Crystals that contain hafnium: calculated minimum direct gaps

For 9 crystals that contain hafnium, the table gives the minimum direct gaps as we calculate them with PBE, using ABINIT 10.8.3. We relax the crystal structures with LDA before these calculations. The formula alone gives the mean atomic mass, so this column is not a calculated result.

| crystal | structure | mean atomic mass (u) | minimum direct gap (eV) |
|---|---|---|---|
| ZrHfO4 | Pc | 55.6 | 4.0 |
| ZrHfSi2O8 | I-4m2 | 37.8 | 5.3 |
| Hf5SiN8 | I-4 | 73.8 | 1.9 |
| Sr2HfSnO6 | P4/mmm | 56.8 | 4.1 |
| HfO2 | P2_1/c | 70.2 | 4.2 |
| HfO2 | P4_2/nmc | 70.2 | 4.9 |
| Hf5GeN8 | Pm | 76.9 | 1.5 |
| HfO2 | fluorite | 70.2 | 3.9 |
| HfSi7C8 | P3m1 | 29.4 | 1.4 |

The minimum direct gap ranges from 1.4 eV for HfSi7C8 to 5.3 eV for ZrHfSi2O8. The mean atomic mass does not follow the minimum direct gap in any clear way in this set.